# Table of Poisson's ratio and bulk modulus for crystals of space group P-3m1

Listed here are Poisson's ratio and bulk modulus for 16 crystals of space group P-3m1. They were obtained from calculations with SevenNet at the SevenNet-l3i5 level. Mean atomic masses in the table are derived from the formulae, not from the calculations.

| crystal | Poisson's ratio | mean atomic mass (u) | bulk modulus (GPa) |
|---|---|---|---|
| PdPtTe2 | 0.45 | 139 | 100.43 |
| CrCoTe2 | 0.33 | 92 | 83.13 |
| Ba2SrZr3O9 | 0.26 | 52 | 150.27 |
| CaMg2Bi2 | 0.34 | 101 | 35.36 |
| AlCo2 | 0.36 | 48 | 223.74 |
| Ta7CrN8 | 0.30 | 89 | 302.63 |
| SrCa2N2 | 0.32 | 39 | 64.01 |
| Ce2SnO6 | 0.35 | 55 | 180.81 |
| HfTiVN3 | 0.34 | 53 | 269.75 |
| BaMg2Bi2 | 0.35 | 121 | 31.81 |
| LiTi2O3 | 0.34 | 25 | 134.14 |
| Ga2InBiO6 | 0.34 | 56 | 155.82 |
| SrMg2Bi2 | 0.34 | 111 | 32.47 |
| SrCd2F6 | 0.36 | 47 | 85.10 |
| La2YAl3O9 | 0.29 | 39 | 197.72 |
| Co2RuSi6 | 0.43 | 43 | 165.61 |

PdPtTe2 has the highest Poisson's ratio in this set (0.45). The lowest value is that of Ba2SrZr3O9 (0.26). No clear relation between the Poisson's ratio and the mean atomic mass is apparent in this table.